Calculated density, elastic constant C12 and volume per atom of crystals of three elements

The table below lists the density, elastic constant C12 and volume per atom of 19 crystals of three elements, calculated at the r2SCAN level with the unnamed plane-wave code.

```
crystal	structure	density (g/cm³)	C12 (GPa)	volume per atom (Å³)
GaIn2Sb3	P3m1	5.555	29	33.115
Hg4TeSe3	P3m1	7.802	41	31.046
Zn2HgTe3	P6_3mc	6.418	34	30.796
PdSnBr6	R-3	5.063	31	28.883
CaSn3Se4	Pm-3m	5.462	15	27.063
YPtBi	half-Heusler	10.871	66	25.101
BaHgO2	R-3m	6.443	31	23.834
HfWSi	P3m1	12.160	119	17.772
NbIrRu2	P4/mmm	13.849	241	14.606
Nb2GaC	P6_3/mmc	7.688	95	14.448
VWGe	I4mm	11.783	167	14.441
PtRhIr2	P4mm	19.731	158	14.358
TaNbC2	P-4m2	8.820	161	14.021
TaSeN	P4/nmm	10.882	194	13.934
ThRu3B2	P6/mmm	11.414	179	13.503
Ca3TaO4	Pm-3m	6.041	75	12.548
Al4Ni3Ru	P4/mmm	6.580	133	12.148
ZnNi2Si	Heusler	7.870	185	11.122
HfWN2	P-6m2	14.793	183	10.954
```

Of all entries, NbIrRu2 shows the highest elastic constant C12, 241 GPa, and CaSn3Se4 the lowest, 15 GPa. The elastic constant C12 and the density tend to increase together, so that crystals whose elastic constant C12 is higher mostly show a higher density. This trend does not hold for every pair, however. Of TaSeN and PtRhIr2, TaSeN has the higher elastic constant C12 (194 GPa against 158 GPa), yet its density (10.882 g/cm³) is lower than that of PtRhIr2 (19.731 g/cm³). With elastic constants C12 of 185 GPa and 183 GPa, ZnNi2Si and HfWN2 are nearly alike in this respect, whereas their densities, 7.870 g/cm³ and 14.793 g/cm³, are clearly not.